For 8 point defects in crystals that contain carbon, the change in volume per atom, distance to the site's neighbours and density of states near the Fermi level were calculated with PBE in the unnamed code. The results follow.

| crystal | crystal structure | defect | change in volume (%) | mean distance to neighbours (Å) | DOS within 0.4 eV of the Fermi level (states/eV per atom) |
|---|---|---|---|---|---|
| Zr2NbMoC4 | C2/m | N-doped, cell of 32 atoms | 0.02 | 2.331 | 0.34 |
| HfTa3C4 | Pm-3m | O-doped, cell of 32 atoms | 0.26 | 2.373 | 0.31 |
| HfWCN | P3m1 | F-doped, cell of 36 atoms | 0.87 | 2.356 | 0.34 |
| Ta3Nb2C5 | R-3m | 11.1% Hf | 0.67 | 2.270 | 0.33 |
| Si5Ge3SnC3 | Cm | As-doped, cell of 24 atoms | -0.22 | 2.382 | 0.17 |
| Zr2CN | P4/mmm | 16.7% Hf | -0.63 | 2.333 | 0.26 |
| NbMo3C2N2 | P3m1 | B-doped, cell of 32 atoms | 0.59 | 2.226 | 0.32 |
| Zr8CN7 | C2/m | O-doped, cell of 32 atoms | 0.10 | 2.373 | 0.31 |

No crystal in the table exceeds the change in volume per atom of F-doped HfWCN, which is 0.87 %. None falls below that of Zr2CN with 16.7% Hf, which is -0.63 %. Crystals with a higher density of states near the Fermi level tend to have a larger change in volume per atom as well. Compare N-doped Zr2NbMoC4 and B-doped NbMo3C2N2. The density of states near the Fermi level is higher for N-doped Zr2NbMoC4 (0.34 states/eV per atom) than for B-doped NbMo3C2N2 (0.32 states/eV per atom), while the change in volume per atom is smaller for N-doped Zr2NbMoC4 (0.02 %) than for B-doped NbMo3C2N2 (0.59 %). The 3 crystals that contain zirconium have a mean change in volume per atom of -0.17 %, against 0.43 % for the others.